Shear modulus and bulk modulus computed for crystals of three elements

This table lists the shear modulus and bulk modulus of 9 crystals of three elements, calculated with SevenNet-0 in SevenNet.

```
crystal  structure  shear modulus (GPa)  bulk modulus (GPa)
ScHf2C3      P-3m1               135.66                 234
AlGa3O6         R3                85.36                 206
IrRuO4        Cmmm                58.63                 247
Cu2PtRh       C2/m                56.01                 200
Y4PS3        Pm-3m                35.40                  91
AlCu2Ru      F-43m                32.79                 167
Zn2CuO3     P6_3mc                28.29                 127
InNi2Sb     Pmn2_1                17.46                 107
V4GaTe8      F-43m                11.10                  14
```

IrRuO4 shows the highest bulk modulus in the set, 247 GPa, while V4GaTe8 shows the lowest, 14 GPa. The shear modulus and the bulk modulus broadly increase together: where the shear modulus is higher, the bulk modulus is usually higher. One case that departs from this is Y4PS3, whose shear modulus of 35.40 GPa exceeds the 28.29 GPa of Zn2CuO3, while its bulk modulus of 91 GPa is lower than the 127 GPa of Zn2CuO3.